**Lattice parameter a and formation energy for a set of crystals of space group P6_222 that contain silicon**

Calculations with r2SCAN in the unnamed code provided the lattice parameter a and formation energy of the 6 crystals of space group P6_222 that contain silicon in the table. The column of mean atomic masses follows from the formulas and requires no calculation of the crystals.

| crystal | a (Å) | mean atomic mass (u) | formation energy (eV/atom) |
|---|---|---|---|
| SrPt2Si | 6.16 | 126.47 | -1.06 |
| NbSi2 | 4.80 | 49.69 | -0.54 |
| VSi2 | 4.53 | 35.70 | -0.47 |
| TaSi2 | 4.78 | 79.04 | -0.46 |
| TaVSi4 | 4.67 | 57.37 | -0.43 |
| WSi2 | 4.58 | 80.00 | -0.24 |

- Crystals with a higher formation energy tend to have a smaller lattice parameter a, although not without exception.
- Although the formation energy of TaVSi4 (-0.43 eV/atom) is higher than that of VSi2 (-0.47 eV/atom), the lattice parameter a of TaVSi4 (4.67 Å) is larger than that of VSi2 (4.53 Å).
- Descending the group in the series VSi2 4.53 Å, NbSi2 4.80 Å, TaSi2 4.78 Å does not change the lattice parameter a in a consistent direction.